Below we give the minimum optical phonon frequency, band gap and density for 7 crystals that contain lanthanum, as calculated with r2SCAN in the unnamed plane-wave code. Unlike the other columns, the mean atomic mass is not a calculated result. It follows from the formula alone.

```json
[
  {"crystal": "La2Pb", "structure": "P6_3/mmc", "min. optical phonon at Γ (cm⁻¹)": -73.5, "band gap (eV)": 0.000, "density (g/cm³)": 8.1, "mean atomic mass (u)": 161.7},
  {"crystal": "La2MgCdAg4", "structure": "P4/mmm", "min. optical phonon at Γ (cm⁻¹)": -26.8, "band gap (eV)": 0.000, "density (g/cm³)": 7.5, "mean atomic mass (u)": 105.8},
  {"crystal": "KLaSn2O6", "structure": "Pmm2", "min. optical phonon at Γ (cm⁻¹)": 59.2, "band gap (eV)": 2.283, "density (g/cm³)": 6.3, "mean atomic mass (u)": 51.1},
  {"crystal": "La2CuAg", "structure": "P4/mmm", "min. optical phonon at Γ (cm⁻¹)": 62.4, "band gap (eV)": 0.000, "density (g/cm³)": 7.2, "mean atomic mass (u)": 112.3},
  {"crystal": "LaAl3Pt", "structure": "I4mm", "min. optical phonon at Γ (cm⁻¹)": 80.3, "band gap (eV)": 0.000, "density (g/cm³)": 6.8, "mean atomic mass (u)": 83.0},
  {"crystal": "LaAg3B2", "structure": "P6/mmm", "min. optical phonon at Γ (cm⁻¹)": 85.7, "band gap (eV)": 0.000, "density (g/cm³)": 8.3, "mean atomic mass (u)": 80.7},
  {"crystal": "LaScO3", "structure": "P-6m2", "min. optical phonon at Γ (cm⁻¹)": 104.5, "band gap (eV)": 1.955, "density (g/cm³)": 4.1, "mean atomic mass (u)": 46.4}
]
```

- The mean atomic mass and the minimum optical phonon frequency run in opposite directions: where the mean atomic mass is higher, the minimum optical phonon frequency is usually lower.
- Compared with KLaSn2O6, LaAl3Pt has a higher mean atomic mass (83.0 u against 51.1 u), yet a higher minimum optical phonon frequency (80.3 cm⁻¹ against 59.2 cm⁻¹), contrary to the trend.
- The table spans minimum optical phonon frequency values between -73.5 cm⁻¹, for La2Pb, and 104.5 cm⁻¹, for LaScO3.

We list imaginary phonon frequencies as negative numbers. Any negative entry therefore indicates that the structure is unstable in the form given.